**Band gaps across crystals of space group I-4m2**

For 13 crystals of space group I-4m2, band gaps were calculated with mBJ, using VASP 6.6.1. The results are tabulated below. Before this step, each structure was relaxed with r2SCAN. Mean atomic mass follows directly from composition and needs no calculation.

```
crystal    mean atomic mass (u)  band gap (eV)
ScGeBiTe4                   120           0.00
Sc2GeTe4                     96           0.50
Si2Sn                        58           0.85
La2H2C                       58           1.00
Y2H2C                        38           1.12
Lu2VAsS8                     61           1.28
Sc2H2C                       21           1.40
Si4SnC5                      29           1.91
NbAlO4                       31           2.37
CaMgNCl                      28           2.60
CaMgNF                       24           2.70
Zn5SeS4                      53           3.40
AlGa2N3                      35           3.56
```

In most pairs of crystals, the one with the larger band gap has the lower mean atomic mass. The tendency does not hold for Zn5SeS4 and Sc2H2C. Despite a larger band gap (3.40 eV against 1.40 eV), Zn5SeS4 has a higher mean atomic mass, 53 u against 21 u. AlGa2N3 is also an exception: it has the larger band gap (3.56 eV against 2.60 eV for CaMgNCl), yet its mean atomic mass is higher, at 35 u against 28 u. The 3 crystals that contain nitrogen have a mean band gap of 2.95 eV. The others average 1.38 eV.

Calculations like these say nothing about synthesis. Some of the crystals listed exist only on paper.